Computed density and volume per atom of crystals that contain nitrogen

I ran PBEsol calculations in VASP for 15 crystals that contain nitrogen, and the table gives their density and volume per atom. I did not calculate the mean atomic mass. It comes directly from the chemical formula.

```
crystal            mean atomic mass (u)  density (g/cm³)  volume per atom (Å³)
In4SbAs2N (Pmm2)                     93              6.0                25.813
Al2InAsN2 (I-4m2)                    45              4.8                15.618
YSc4AlN6 (P2/m)                      32              4.6                11.323
Ta2SiN (P4/mmm)                     101             12.3                13.598
Al3InN4 (Pmm2)                       31              4.5                11.562
Lu2AsN (P3m1)                       110              8.2                22.264
Ti3Mo2C2N3 (R3m)                     40              6.9                 9.721
AlInB2N4 (P3m1)                      27              4.9                 9.234
AlGaAsN (P1)                         46              4.7                16.306
Sc6InBiN8 (C2/m)                     44              6.1                12.020
B4PN3 (Amm2)                         15              3.3                 7.288
Zr3TiN4 (I4/mmm)                     47              6.9                11.277
Ti3Nb2CN4 (R3m)                      40              6.7                 9.907
HfTi3N4 (C2/m)                       47              7.9                 9.877
Sr3InN3 (P6_3/m)                     60              5.0                19.986
```

In this set, Ta2SiN has the highest density and B4PN3 the lowest density, with values of 12.3 g/cm³ and 3.3 g/cm³. The density and the mean atomic mass tend to move together in this set: crystals with a higher density usually have a higher mean atomic mass. Against this trend, Ti3Mo2C2N3 has a mean atomic mass of 40 u, which is lower than the 60 u of Sr3InN3, although its density of 6.9 g/cm³ is higher than the 5.0 g/cm³ of Sr3InN3. Although the atoms of Sr3InN3 are heavier, it is less dense than Ti3Mo2C2N3. The reason is the volume per atom: 19.986 Å³ for Sr3InN3 against 9.721 Å³ for Ti3Mo2C2N3.